Defect formation energy and maximum gap near the Fermi level, point defects in crystals that contain tellurium

14 point defects in crystals that contain tellurium. Columns: defect formation energy and maximum gap near the Fermi level. Values calculated with PBEsol, run in VASP.

| crystal | crystal structure | defect | defect formation energy (eV) | max. gap near the Fermi level (eV) |
|---|---|---|---|---|
| Bi5SbTe8Se | – | Se-on-Te antisite (site 2 of 8), sheet, cell of 30 atoms | −0.1 | 0.7 |
| ZnTe | zinc blende | H interstitial, cell of 33 atoms | 2.1 | 1.4 |
| Bi2Sb2Te5Se | – | Bi vacancy (next to 2 Se and 4 Te), sheet, cell of 19 atoms | 2.4 | 0.2 |
| AlGaTe2 | – | Al-on-Ga antisite, sheet, cell of 36 atoms | 0.0 | 1.8 |
| Zn4CdTe4Se | R3m | Zn vacancy (site 1 of 4), cell of 29 atoms | 2.2 | 0.4 |
| Mg3TeC | Pm-3m | C vacancy, cell of 39 atoms | 1.4 | 0.8 |
| MgHgTeSe | R3m | Mg-on-Te antisite, cell of 28 atoms | 1.1 | 0.8 |
| Pb8Te4Se3S | C2/m | S-on-Se antisite (site 1 of 2), cell of 32 atoms | 0.0 | 0.4 |
| PtSnTeSe2S | – | Se-on-Pt antisite, sheet, cell of 36 atoms | 1.6 | 1.0 |
| MnZnAl4Te8 | C2 | Li interstitial, cell of 29 atoms | −0.7 | 0.4 |
| Zn2CdTe3 | P3m1 | Zn-on-Cd antisite, cell of 24 atoms | −0.1 | 0.9 |
| Al2TeSe | – | Te-on-Se antisite, sheet, cell of 36 atoms | 0.6 | 1.5 |
| MoTe4Br | – | Te vacancy (site 1 of 4), sheet, cell of 35 atoms | 1.9 | 0.7 |
| Zn5Te3Se2 | R3m | Te-on-Se antisite (site 1 of 2), cell of 30 atoms | 0.4 | 0.7 |

The largest maximum gap near the Fermi level belongs to the Al-on-Ga antisite in AlGaTe2 (1.8 eV) and the smallest to the Bi vacancy in Bi2Sb2Te5Se (0.2 eV). Checked defect formation energy against maximum gap near the Fermi level: no clear connection in these data. Reference for the defect energies is the pure elements, with which atoms are exchanged. All defects are neutral.